The table below lists the distance to the site's neighbours, change in volume per atom and density of states near the Fermi level of 9 point defects in crystals that contain antimony, all calculated with PBE in VASP.

| crystal | crystal structure | defect | mean distance to neighbours (Å) | change in volume (%) | DOS within 0.4 eV of the Fermi level (states/eV per atom) |
|---|---|---|---|---|---|
| SrCuSb | P6_3/mmc | Sn-doped, cell of 24 atoms | 2.6025 | 0.462 | 0.153 |
| AlIn3Sb3As | Pmmm | 5.56% Cd | 3.0830 | -0.122 | 0.498 |
| Hf2CuSb3 | P-4m2 | Zn-doped, cell of 24 atoms | 2.9057 | 0.488 | 0.526 |
| Ga2SbAs | R3m | 14.3% Sn | 2.6196 | -0.033 | 0.141 |
| In5Sb4As | R3m | 8.33% Te | 2.9807 | 1.241 | 0.118 |
| CaZn2Sb2 | P-3m1 | Sr-doped, cell of 30 atoms | 3.3085 | 1.105 | 0.064 |
| SbAs4 | C2/m | Bi-doped, cell of 30 atoms | 3.1115 | 0.901 | 0.159 |
| GaInSbAs | R3m | 25% Te | 2.9133 | 4.915 | 0.223 |
| In2SbP | R3m | 25% S | 2.7452 | 2.062 | 0.155 |

Across these crystals, the change in volume per atom showed no clear dependence on the distance to the site's neighbours.